## Films that contain sulfur compared by band gap, density of states near the Fermi level and surface energy

Below are 9 films that contain sulfur with their band gap, density of states near the Fermi level and surface energy, all calculated with r2SCAN using VASP.

```
crystal       crystal structure    film  band gap (eV)  DOS within 0.2 eV of the Fermi level (states/eV per atom)  surface energy (J/m²)
Nb3S4(0001)              P6_3/m   6.7 Å            0.0                                                       0.48                    1.1
CoS(10-10)            NiAs type   8.6 Å            0.0                                                       0.83                    0.7
PaSO(110)          half-Heusler   4.2 Å            0.0                                                       1.70                   -0.1
Zr2CS(11-20)           P6_3/mmc   8.5 Å            0.0                                                       0.48                    2.3
YS(001)               rock salt  13.6 Å            0.0                                                       0.38                    0.6
Pd4S(100)               P-42_1c   5.1 Å            0.0                                                       1.01                    1.1
ScS(110)              rock salt   7.3 Å            0.0                                                       0.56                    1.1
ZnNiS4(010)              P2_1/c   5.7 Å            0.0                                                       0.60                    0.3
NiS(11-20)                  R3m  18.8 Å            0.0                                                       0.39                    0.7
```

Across this table, surface energy and density of states near the Fermi level vary without a clear connection. At 2.3 J/m², the surface energy of Zr2CS(11-20) is the highest. At -0.1 J/m², that of PaSO(110) is the lowest.